Mean nearest-neighbour distance, formation energy and density of states near the Fermi level of crystals that contain titanium

This covers 17 crystals that contain titanium. For each one the table gives mean nearest-neighbour distance, formation energy and density of states near the Fermi level, calculated with WC in SIESTA.

```
crystal         structure  mean nearest-neighbour distance (Å)  formation energy (eV/atom)  DOS within 0.2 eV of the Fermi level (states/eV per atom)
BaTiSe3              P4mm                                 2.66                       -1.57                                                      0.253
ZrTi3Si4             Pmmm                                 2.63                       -0.59                                                      0.562
HfTi3Si4             Pmmm                                 2.63                       -0.57                                                      0.539
Ti3TaSi2Ge2          Pmmm                                 2.60                       -0.46                                                      0.607
Ti2Ru        antifluorite                                 2.58                       -0.08                                                      1.488
TiAlNi2           Heusler                                 2.53                       -0.66                                                      0.853
TiCu3               Fm-3m                                 2.52                       -0.08                                                      0.717
Ti3AlGe             Pm-3m                                 2.51                        0.26                                                      0.947
TiTa3C4              Pmmm                                 2.20                       -0.84                                                      0.332
Ba2TiNbO6           Fm-3m                                 2.18                       -3.24                                                      0.212
ZrTi2N3              Immm                                 2.13                       -2.15                                                      0.410
Sr2TiNbO6          P4/mmm                                 2.13                       -3.23                                                      0.208
TiMoN              I4_1md                                 2.05                       -1.09                                                      0.772
TiO                  C2/m                                 2.03                       -2.72                                                      0.387
Na2TiCrO6          P4/mmm                                 2.00                       -2.26                                                      0.244
TiNbB4             P6/mmm                                 1.98                       -0.99                                                      0.239
Sc3TiO6             P-62m                                 1.95                       -3.30                                                      0.478
```

- Sc3TiO6 has the lowest formation energy here, -3.30 eV/atom. At the other end is Ti3AlGe, with 0.26 eV/atom.
- There is a rough trend. A higher formation energy mostly comes with a higher density of states near the Fermi level.
- The trend breaks for TiNbB4 and Sc3TiO6. Their formation energies are -0.99 eV/atom and -3.30 eV/atom, their densities of states near the Fermi level 0.239 states/eV per atom and 0.478 states/eV per atom. So TiNbB4 has the higher formation energy but a lower density of states near the Fermi level.
- The mean formation energy is -2.95 eV/atom for the 5 crystals that contain oxygen. For all others it is -0.73 eV/atom.